Crystals of space group Amm2 that contain gallium: volume per atom and lattice parameter c

For 6 crystals of space group Amm2 that contain gallium, the volume per atom and lattice parameter c were calculated at the CHGNet 0.3.0 level in the chgnet package. The results are tabulated below.

| crystal | volume per atom (Å³) | c (Å) |
|---|---|---|
| Y2GaIn2As | 24.05 | 10.91 |
| AlGa3Sb3As | 28.02 | 12.13 |
| Mg14AlGa | 21.96 | 10.90 |
| Al2Ga2AsP3 | 21.41 | 11.15 |
| GaAl3As4 | 23.61 | 11.47 |
| GaIn3As2P2 | 26.33 | 11.97 |

Crystals with a larger lattice parameter c generally had a larger volume per atom as well. Al2Ga2AsP3 and Y2GaIn2As went against this trend. Al2Ga2AsP3 had the larger lattice parameter c of the two (11.15 Å against 10.91 Å), yet its volume per atom was smaller: 21.41 Å³ against 24.05 Å³. Of all entries, AlGa3Sb3As had the largest lattice parameter c (12.13 Å) and Mg14AlGa the smallest (10.90 Å).